# Computed volume per atom and density of crystals that contain cadmium

For 7 crystals that contain cadmium, the table gives the volume per atom and density, as calculated with rev-vdW-DF2 in VASP 6.6.1. The mean atomic mass follows directly from the formula and was not calculated.

```json
[
  {"crystal": "MnCdCl4", "structure": "C2/m", "mean atomic mass (u)": 51.52, "volume per atom (Å³)": 23.716, "density (g/cm³)": 3.61},
  {"crystal": "MgZn2CdO4", "structure": "P4mm", "mean atomic mass (u)": 41.43, "volume per atom (Å³)": 11.650, "density (g/cm³)": 5.91},
  {"crystal": "CdGe2SnO4", "structure": "P4mm", "mean atomic mass (u)": 55.05, "volume per atom (Å³)": 15.164, "density (g/cm³)": 6.03},
  {"crystal": "Cd2CuSn3O6", "structure": "P4mm", "mean atomic mass (u)": 61.71, "volume per atom (Å³)": 16.649, "density (g/cm³)": 6.15},
  {"crystal": "CdSnO2", "structure": "P2_1/m", "mean atomic mass (u)": 65.78, "volume per atom (Å³)": 17.351, "density (g/cm³)": 6.30},
  {"crystal": "TiCd", "structure": "P4/nmm", "mean atomic mass (u)": 80.14, "volume per atom (Å³)": 18.640, "density (g/cm³)": 7.14},
  {"crystal": "ZnCdPbO3", "structure": "P4mm", "mean atomic mass (u)": 72.16, "volume per atom (Å³)": 16.388, "density (g/cm³)": 7.31}
]
```

Of all entries, ZnCdPbO3 has the highest density and MnCdCl4 the lowest: 7.31 g/cm³ and 3.61 g/cm³. Crystals with a higher mean atomic mass mostly have a higher density as well. An exception: the mean atomic mass of MnCdCl4 is higher than that of MgZn2CdO4 (51.52 u against 41.43 u), but its density is lower (3.61 g/cm³ against 5.91 g/cm³). Density is mean atomic mass over volume per atom. For MnCdCl4 the denominator is 23.716 Å³, for MgZn2CdO4 it is 11.650 Å³, and this difference outweighs the heavier atoms of MnCdCl4. Hence MnCdCl4 is less dense than MgZn2CdO4.